For 10 point defects in crystals that contain oxygen, we calculated the maximum gap near the Fermi level and maximum atomic spin moment with MS2, using VASP, and the results are collected in the table below. Before these calculations, the structures had been relaxed with PBEsol.

| crystal | crystal structure | defect | max. gap near the Fermi level (eV) | max. spin moment of an atom (μB) |
|---|---|---|---|---|
| LuYTa2O8 | P2 | Ti-doped, cell of 24 atoms | 3.79 | 0.16 |
| CsPH2O4 | P2_1/m | Cs vacancy, cell of 31 atoms | 5.78 | 0.17 |
| ZnSb2O4 | P4_2/mbc | Pb-doped, cell of 28 atoms | 2.04 | 0.23 |
| MgZnO2 | P3m1 | Zn vacancy, cell of 35 atoms | 1.89 | 0.28 |
| Sc2TaNbO8 | P2 | Hf-doped, cell of 24 atoms | 3.75 | 0.34 |
| ZrHf3O8 | P-42m | Hf vacancy (site 2 of 2), cell of 23 atoms | 2.72 | 0.64 |
| K3NaCr2O8 | P-3m1 | 12.5% Br | 1.95 | 0.82 |
| LuTaO4 | P2/c | Ta vacancy, cell of 23 atoms | 2.18 | 0.88 |
| BiVO4 | I4_1/a | O vacancy, cell of 23 atoms | 1.42 | 0.90 |
| VO2 | Pnma | F interstitial, cell of 25 atoms | 1.04 | 1.08 |

- Crystals with a larger maximum atomic spin moment tend to have a smaller maximum gap near the Fermi level.
- An exception is the Ta vacancy in LuTaO4: its maximum atomic spin moment is larger than that of the Zn vacancy in MgZnO2 (0.88 μB against 0.28 μB), yet its maximum gap near the Fermi level is larger (2.18 eV against 1.89 eV).
- Hf-doped Sc2TaNbO8 and Pb-doped ZnSb2O4 likewise do not follow the pattern: with a maximum atomic spin moment of 0.34 μB, Hf-doped Sc2TaNbO8 lies above Pb-doped ZnSb2O4 at 0.23 μB, but the maximum gap near the Fermi level of Hf-doped Sc2TaNbO8, 3.75 eV, is larger than the 2.04 eV found for Pb-doped ZnSb2O4.
- The values of the maximum gap near the Fermi level span from 1.04 eV, found for the F interstitial in VO2, to 5.78 eV, found for the Cs vacancy in CsPH2O4.